## Surface energy and mean nearest-neighbour distance in films that contain molybdenum

This table gives calculated surface energy and mean nearest-neighbour distance of 17 films that contain molybdenum. The calculations were done with PBE in VASP.

```
crystal,crystal structure,film,surface energy (J/m²),mean nearest-neighbour distance (Å)
W5Mo(010),Cmmm,9.0 Å,3.19,2.6911
NbMo(100),Cmmm,6.5 Å,3.14,2.6483
TiMo5(101),P4/mmm,9.0 Å,3.01,2.6229
TaW2Mo2(010),Fmm2,6.8 Å,3.00,2.7134
IrMo(110),Pmma,4.7 Å,2.98,2.5339
CoNiMo2(110),Pmmm,6.5 Å,2.48,2.5643
TiMoSi4(110),F222,8.2 Å,2.28,2.4897
VPt4Mo(100),C2/m,16.8 Å,2.26,2.7066
VNi4Mo(100),C2/m,6.3 Å,2.23,2.5016
CoMoSi(110),half-Heusler,3.9 Å,2.08,2.2689
Ti2Mo2CN(100),Imm2,4.2 Å,1.97,2.0421
Al5Mo(10-10),P6_322,4.3 Å,1.82,2.6476
MoSiC2(11-20),R3m,4.7 Å,1.80,1.8811
TiMoN(100),I-4m2,4.2 Å,1.72,2.0349
NbMoAs2(010),P2_1/m,5.2 Å,1.52,2.4920
NaMo3S3(0001),P6_3/m,6.6 Å,0.96,2.5078
CdMoSnO6(11-20),P312,8.0 Å,0.80,1.9269
```

A higher surface energy tends to come with a larger mean nearest-neighbour distance. Compare TiMoSi4(110) and Al5Mo(10-10). With 2.28 J/m², the surface energy of TiMoSi4(110) is higher than the 1.82 J/m² of Al5Mo(10-10), yet its mean nearest-neighbour distance, 2.4897 Å, is smaller than 2.6476 Å. A further case is Ti2Mo2CN(100) against NaMo3S3(0001). Although Ti2Mo2CN(100) has the higher surface energy (1.97 J/m² versus 0.96 J/m²), its mean nearest-neighbour distance is smaller, at 2.0421 Å compared with 2.5078 Å for NaMo3S3(0001). Al5Mo(10-10) and MoSiC2(11-20) have nearly the same surface energy (1.82 J/m² and 1.80 J/m²) but clearly different mean nearest-neighbour distances (2.6476 Å and 1.8811 Å).